This table gives calculated volume per atom, net spin moment per atom and band gap on the k-point mesh for 8 crystals that contain arsenic. The calculations used PBE+U and were run in VASP 6.6.1. Zero stands for any gap under 0.1 eV. No calculation was needed for the mean atomic mass. It is fixed by each formula.

| crystal | volume per atom (Å³) | net moment per atom (μB) | gap on the k-point mesh (eV) | mean atomic mass (u) |
|---|---|---|---|---|
| CdCoAs2O7 (C2/c) | 15.65 | 0.00 | 1.74 | 39.38 |
| Y2CoAsO7 (Imma) | 11.56 | 0.00 | 1.38 | 38.51 |
| CoAuAsO4 (P2_1/c) | 17.04 | 0.00 | 1.20 | 56.40 |
| GdFe4As2 (P4_2/mnm) | 14.68 | 0.07 | 0.00 | 75.78 |
| NiHgAs2O7 (C2/c) | 15.06 | 0.18 | 1.75 | 47.37 |
| MnGa2As3O12 (C2) | 15.11 | 0.22 | 1.30 | 33.95 |
| K3FeAs2O8 (C2/c) | 15.20 | 0.36 | 2.37 | 32.21 |
| CaFe2As2O8 (P1) | 14.87 | 0.61 | 2.24 | 33.05 |

Ordering the crystals by rising mean atomic mass puts them roughly in order of falling net spin moment per atom. GdFe4As2 and CdCoAs2O7 run the other way. The mean atomic mass of GdFe4As2, at 75.78 u, is higher than the 39.38 u of CdCoAs2O7, yet the net spin moment per atom of GdFe4As2 is larger, at 0.07 μB against 0.00 μB. The mean net spin moment per atom is 0.00 μB among the 3 crystals that contain cobalt and 0.29 μB among the others.